Calculated outward shift of the neighbours and defect formation energy for point defects in crystals that contain germanium

Calculations with SevenNet-l3i5 in SevenNet were carried out for 18 point defects in crystals that contain germanium. The table lists the resulting outward shift of the neighbours and defect formation energy.

```json
[
  {"crystal": "Ge2SiN4", "crystal structure": "P2_1/m", "defect": "Si vacancy, cell of 27 atoms", "mean outward shift of neighbours (Å)": 0.13, "defect formation energy (eV)": 11.1},
  {"crystal": "HfTi2GeO8", "crystal structure": "P2/m", "defect": "O vacancy (next to 1 Hf and 2 Ti), cell of 23 atoms", "mean outward shift of neighbours (Å)": 0.21, "defect formation energy (eV)": 5.2},
  {"crystal": "HfTiGe2O8", "crystal structure": "Immm", "defect": "O vacancy (next to 1 Ge, 1 Hf and 1 Ti), cell of 35 atoms", "mean outward shift of neighbours (Å)": -0.09, "defect formation energy (eV)": 4.8},
  {"crystal": "GeSnO4", "crystal structure": "Cmmm", "defect": "O vacancy (next to 1 Ge and 2 Sn), cell of 23 atoms", "mean outward shift of neighbours (Å)": -0.09, "defect formation energy (eV)": 3.9},
  {"crystal": "HfTiSiGe", "crystal structure": "Pm", "defect": "Hf vacancy (next to 3 Ge and 4 Si), cell of 31 atoms", "mean outward shift of neighbours (Å)": -0.16, "defect formation energy (eV)": 2.8},
  {"crystal": "Si7Ge5", "crystal structure": "Cm", "defect": "Si vacancy (site 2 of 7), cell of 35 atoms", "mean outward shift of neighbours (Å)": -0.26, "defect formation energy (eV)": 2.1},
  {"crystal": "Si3Ge7", "crystal structure": "R3m", "defect": "Si vacancy (site 3 of 3), cell of 29 atoms", "mean outward shift of neighbours (Å)": -0.25, "defect formation energy (eV)": 1.9},
  {"crystal": "Ca2Ge2Sn", "crystal structure": "P4/mbm", "defect": "Sn-on-Ca antisite, cell of 30 atoms", "mean outward shift of neighbours (Å)": 0.00, "defect formation energy (eV)": 1.8},
  {"crystal": "Si5Ge3", "crystal structure": "Cm", "defect": "Si vacancy (site 4 of 5), cell of 31 atoms", "mean outward shift of neighbours (Å)": -0.28, "defect formation energy (eV)": 1.7},
  {"crystal": "Ge", "crystal structure": "diamond", "defect": "Ge vacancy, cell of 31 atoms", "mean outward shift of neighbours (Å)": -0.42, "defect formation energy (eV)": 1.5},
  {"crystal": "SiGe2", "crystal structure": "Pm", "defect": "Si vacancy (site 1 of 4), cell of 23 atoms", "mean outward shift of neighbours (Å)": -0.52, "defect formation energy (eV)": 1.4},
  {"crystal": "Si3GeSnC3", "crystal structure": "P3m1", "defect": "C vacancy (next to 3 Si and 1 Sn), cell of 31 atoms", "mean outward shift of neighbours (Å)": -0.07, "defect formation energy (eV)": 1.3},
  {"crystal": "Si5Ge3C2", "crystal structure": "C2", "defect": "Si vacancy (site 2 of 3), cell of 29 atoms", "mean outward shift of neighbours (Å)": -0.23, "defect formation energy (eV)": 1.0},
  {"crystal": "CoGe", "crystal structure": "P2_13", "defect": "Ge vacancy, cell of 31 atoms", "mean outward shift of neighbours (Å)": -0.03, "defect formation energy (eV)": 0.8},
  {"crystal": "GeSb2Te2Se2", "crystal structure": "R-3m", "defect": "Se-on-Te antisite, cell of 28 atoms", "mean outward shift of neighbours (Å)": -0.05, "defect formation energy (eV)": -0.1},
  {"crystal": "Ge2BiSb3Te8", "crystal structure": "P1", "defect": "Bi-on-Sb antisite (next to 3 Sb and 3 Te), cell of 28 atoms", "mean outward shift of neighbours (Å)": 0.04, "defect formation energy (eV)": -0.1},
  {"crystal": "SiGe", "crystal structure": "zinc blende", "defect": "Ge-on-Si antisite, cell of 32 atoms", "mean outward shift of neighbours (Å)": 0.05, "defect formation energy (eV)": -0.1},
  {"crystal": "Si3Ge2C", "crystal structure": "P3m1", "defect": "C vacancy (4-fold site), cell of 35 atoms", "mean outward shift of neighbours (Å)": -0.22, "defect formation energy (eV)": -2.3}
]
```

The outward shift of the neighbours ranged from -0.52 Å for the Si vacancy in SiGe2 to 0.21 Å for the O vacancy in HfTi2GeO8. The data showed no consistent trend between the defect formation energy and the outward shift of the neighbours.

All defects were neutral, and their energies referred to atoms exchanged with the pure elements.